For 11 crystals of space group Pm-3m we calculated the density and longitudinal speed of sound with PET-OMat-S+D3(BJ), running UPET, and the results are summarised below.

```
crystal   density (g/cm³)  longitudinal speed of sound (km/s)
Mg3ZnO4               4.4                                 8.5
LaLu3N4              10.3                                 5.6
La3LuN4               7.9                                 5.5
Sr3NCl3               3.4                                 5.0
Sr4SeS3               3.9                                 4.9
Sr4Se3S               4.4                                 4.4
Sr3AsCl3              3.3                                 4.4
Ca3BiCl3              3.4                                 4.1
Sr3SbCl3              3.4                                 4.0
K8SeS3                2.0                                 3.9
K8Se3S                2.2                                 3.4
```

Of these crystals, Mg3ZnO4 has the highest longitudinal speed of sound, at 8.5 km/s, whilst K8Se3S has the lowest longitudinal speed of sound, at 3.4 km/s. On the whole, the density is higher where the longitudinal speed of sound is higher. The tendency does not hold for Sr3NCl3 against Sr4Se3S: the longitudinal speed of sound is higher for Sr3NCl3 (5.0 km/s against 4.4 km/s), whereas its density is lower (3.4 g/cm³ against 4.4 g/cm³).